## Elastic constant C33, elastic constant C12 and Young's modulus of crystals of space group P-42_1m that contain oxygen

PBE calculations in the unnamed plane-wave code give the elastic constant C33, elastic constant C12 and Young's modulus of the 10 crystals of space group P-42_1m that contain oxygen listed here. The formula alone fixes the mean atomic mass, so it is not a result of the calculations.

\begin{tabular}{lrrrr}
\hline
crystal & C33 (GPa) & mean atomic mass (u) & C12 (GPa) & Young's modulus (GPa) \\
\hline
TiRuO4 & 311.01 & 35 & 216 & 253.3 \\
TiNbO4 & 374.78 & 34 & 186 & 245.3 \\
AlGaWO6 & 440.69 & 42 & 168 & 284.2 \\
SiGeO4 & 593.50 & 27 & 150 & 384.4 \\
AlGaTeO6 & 425.55 & 36 & 141 & 277.6 \\
AlGaSeO6 & 447.38 & 30 & 140 & 281.2 \\
SnSiO4 & 524.22 & 35 & 137 & 304.7 \\
Lu2Si3N4O3 & 279.49 & 45 & 123 & 226.4 \\
Y2Si3N4O3 & 268.36 & 31 & 116 & 227.9 \\
La2Si3N4O3 & 234.54 & 39 & 111 & 206.3 \\
\hline
\end{tabular}

The Young's modulus is highest for SiGeO4 and lowest for La2Si3N4O3, at 384.4 GPa and 206.3 GPa. The Young's modulus mostly rises with the elastic constant C33: a higher elastic constant C33 tends to mean a higher Young's modulus. Exceptions exist. For TiNbO4, the elastic constant C33 is 374.78 GPa and the Young's modulus 245.3 GPa, for TiRuO4 they are 311.01 GPa and 253.3 GPa, so the elastic constant C33 of TiNbO4 is higher while its Young's modulus is lower.